### Table: gap between filled and empty levels, change in volume per atom, maximum atomic spin moment and distance to the site's neighbours of point defects in crystals that contain oxygen

The following 9 point defects in crystals that contain oxygen were calculated with PBEsol in CP2K 2026.2. The table gives their gap between filled and empty levels, change in volume per atom, maximum atomic spin moment and distance to the site's neighbours.

<table>
<tr><th>crystal</th><th>crystal structure</th><th>defect</th><th>gap between filled and empty levels (eV)</th><th>change in volume (%)</th><th>max. spin moment of an atom (μB)</th><th>mean distance to neighbours (Å)</th></tr>
<tr><td>HfTiO4</td><td>Pmc2_1</td><td>6.25% N</td><td>0.69</td><td>1.48</td><td>0.8</td><td>1.8855</td></tr>
<tr><td>HfTi3O8</td><td>Cm</td><td>12.5% N</td><td>0.32</td><td>1.73</td><td>0.8</td><td>1.9238</td></tr>
<tr><td>Ba2ZrHfO6</td><td>Fm-3m</td><td>25% V</td><td>0.20</td><td>-1.87</td><td>1.0</td><td>2.0130</td></tr>
<tr><td>ZrSiGeSnO8</td><td>Pm</td><td>6.25% N</td><td>0.78</td><td>0.93</td><td>1.0</td><td>2.0185</td></tr>
<tr><td>NbFePb2O6</td><td>Pmm2</td><td>16.7% N</td><td>0.00</td><td>-1.86</td><td>3.2</td><td>2.0352</td></tr>
<tr><td>HfO2</td><td>P4_2/nmc</td><td>25% W</td><td>0.95</td><td>-2.82</td><td>2.1</td><td>2.0445</td></tr>
<tr><td>SnSiO4</td><td>Cmmm</td><td>12.5% N</td><td>0.84</td><td>1.76</td><td>1.0</td><td>2.0737</td></tr>
<tr><td>TiO2</td><td>I4_1/amd</td><td>Lu-doped, cell of 30 atoms</td><td>0.00</td><td>3.57</td><td>0.1</td><td>2.1412</td></tr>
<tr><td>Si2N2O</td><td>Cmc2_1</td><td>25% Sb</td><td>0.20</td><td>5.58</td><td>0.9</td><td>2.4892</td></tr>
</table>

At 5.58 %, the change in volume per atom of Si2N2O with 25% Sb is the largest in the set. The change in volume per atom of HfO2 with 25% W, -2.82 %, is the smallest. In general, a larger maximum atomic spin moment goes with a smaller change in volume per atom in this table. One exception is SnSiO4 with 12.5% N compared with HfTiO4 with 6.25% N. Its maximum atomic spin moment of 1.0 μB exceeds the 0.8 μB of HfTiO4 with 6.25% N, while its change in volume per atom of 1.76 % is larger than the 1.48 % of HfTiO4 with 6.25% N. Of the crystals listed, 3 contain silicon. Their mean change in volume per atom is 2.76 %, while the others average 0.04 %.